## Surface energy, net spin moment per atom and band gap for a set of films with (11-20) faces

The table lists 6 films with (11-20) faces together with their surface energy, net spin moment per atom and band gap, calculated with PBE in VASP 6.6.1.

```
crystal         crystal structure   film  surface energy (J/m²)  net moment per atom (μB)  band gap (eV)
CoCu(11-20)                  R-3m  6.2 Å                  1.932                       0.9            0.0
NiPd(11-20)               WC type  4.1 Å                  1.643                       0.6            0.0
TaFeN2(11-20)               P-6m2  7.4 Å                  1.625                       0.7            0.0
CdNiSe2(11-20)                R3m  4.1 Å                  0.253                       0.2            0.0
FeCuSeO(11-20)               P3m1  7.0 Å                  0.065                       1.0            0.0
MnCdSe2(11-20)                R3m  4.3 Å                  0.268                       1.2            0.7
```

Of all crystals listed, CoCu(11-20) has the highest surface energy (1.932 J/m²) and FeCuSeO(11-20) the lowest (0.065 J/m²). No systematic dependence of the surface energy on the net spin moment per atom can be discerned among the crystals listed. The mean surface energy is 0.195 J/m² over the 3 crystals that contain selenium and 1.733 J/m² over the remaining ones.